Crystals of space group P4mm that contain nitrogen: lattice parameter a, shear modulus and minimum optical phonon frequency

The table below gives the lattice parameter a, shear modulus and minimum optical phonon frequency of 9 crystals of space group P4mm that contain nitrogen, which I calculated with PET-OMAD-S in UPET 0.3.1.

<table>
<tr><th>crystal</th><th>a (Å)</th><th>shear modulus (GPa)</th><th>min. optical phonon at Γ (cm⁻¹)</th></tr>
<tr><td>Ti2ZnN2</td><td>3.87</td><td>30.17</td><td>55</td></tr>
<tr><td>Hf3WCN3</td><td>3.17</td><td>137.24</td><td>67</td></tr>
<tr><td>Y2ScInN4</td><td>3.35</td><td>108.71</td><td>84</td></tr>
<tr><td>Ba2ScVN4</td><td>3.95</td><td>40.89</td><td>94</td></tr>
<tr><td>Hf3TiC2N2</td><td>3.19</td><td>167.76</td><td>103</td></tr>
<tr><td>Hf2Nb2CN3</td><td>3.15</td><td>158.33</td><td>103</td></tr>
<tr><td>Hf3TiCN3</td><td>3.16</td><td>164.70</td><td>104</td></tr>
<tr><td>Zr2Nb2CN3</td><td>3.17</td><td>144.70</td><td>114</td></tr>
<tr><td>Ti2Nb2CN3</td><td>3.06</td><td>160.13</td><td>143</td></tr>
</table>

Hf3TiC2N2 has the highest shear modulus in the table, at 167.76 GPa, and Ti2ZnN2 the lowest, at 30.17 GPa. On the whole, the shear modulus rises with the minimum optical phonon frequency, though not for every pair. The tendency does not hold for Zr2Nb2CN3 and Hf3TiC2N2. Although Zr2Nb2CN3 has the higher minimum optical phonon frequency, 114 cm⁻¹ compared with 103 cm⁻¹, its shear modulus of 144.70 GPa is lower than the 167.76 GPa of Hf3TiC2N2.